### Calculated mean nearest-neighbour distance, density of states near the Fermi level and work function of films that contain hafnium

Listed here are 8 films that contain hafnium together with their mean nearest-neighbour distance, density of states near the Fermi level and work function, each calculated with PBE in GPAW 26.7.0.

```
crystal        crystal structure                     film  mean nearest-neighbour distance (Å)  DOS within 0.2 eV of the Fermi level (states/eV per atom)  work function (eV)
Hf2TiN3(001)              I4/mmm                    6.7 Å                                2.164                                                       0.41               2.233
HfNbC2(11-20)                  –   8 Å, Nb at the surface                                2.174                                                       0.28               3.598
HfWO4(101)                P4/mmm                    8.7 Å                                2.078                                                       0.59               3.840
Hf2V3B5(110)                   –   8 Å, Hf at the surface                                2.144                                                       0.64               3.774
Hf2NiRu(110)             Heusler                    6.8 Å                                2.713                                                       0.84               4.123
HfSi(100)                   Pnma                    3.5 Å                                2.551                                                       0.88               3.185
ZrHf3(10-10)                   –  11 Å, Zr at the surface                                3.114                                                       1.35               3.691
YHfCoNi(010)              Pmc2_1                   10.3 Å                                2.546                                                       0.84               3.031
```

There is a general tendency for the density of states near the Fermi level to be higher in crystals whose mean nearest-neighbour distance is larger. HfNbC2(11-20) and HfWO4(101) run against this tendency. HfNbC2(11-20) has the larger mean nearest-neighbour distance of the two (2.174 Å against 2.078 Å), yet its density of states near the Fermi level is lower (0.28 states/eV per atom against 0.59 states/eV per atom). Of the crystals in the table, ZrHf3(10-10) has the largest mean nearest-neighbour distance (3.114 Å) and HfWO4(101) the smallest (2.078 Å).